Here we look at 7 crystals that contain silicon. For each one, the table gives the shear modulus, Poisson's ratio and volume per atom, calculated with PET-OMat-S using UPET 0.3.1. These results say nothing about whether each crystal can be made in practice. A few of them exist only on paper.

```
crystal      structure  shear modulus (GPa)  Poisson's ratio  volume per atom (Å³)
TiNi6Ir2Si3         Pm                 66.7           0.3549                12.084
Ni4RuSi10         Immm                 44.5           0.3697                13.664
CdCu2SiS4         Aem2                 22.9           0.3279                20.014
HfCo2NiSi4          Pm                 54.6           0.3453                13.157
SiGe2Pb3          P3m1                 23.9           0.2534                32.624
Co3NiRuSi10         Cm                 53.4           0.3468                13.378
Si4Ge             C2/m                 57.2           0.2147                20.985
```

The crystal with the highest Poisson's ratio is Ni4RuSi10 (0.3697), and the one with the lowest Poisson's ratio is Si4Ge (0.2147). As a rule, crystals with a higher Poisson's ratio have a smaller volume per atom, though the rule does not hold in every case. Ni4RuSi10 does not follow this pattern. Its Poisson's ratio of 0.3697 is higher than the 0.3453 of HfCo2NiSi4, yet its volume per atom, 13.664 Å³, is larger than that of HfCo2NiSi4 (13.157 Å³). We can split the table into two groups. The 4 crystals that contain nickel have an average Poisson's ratio of 0.3542, and the other crystals average 0.2653.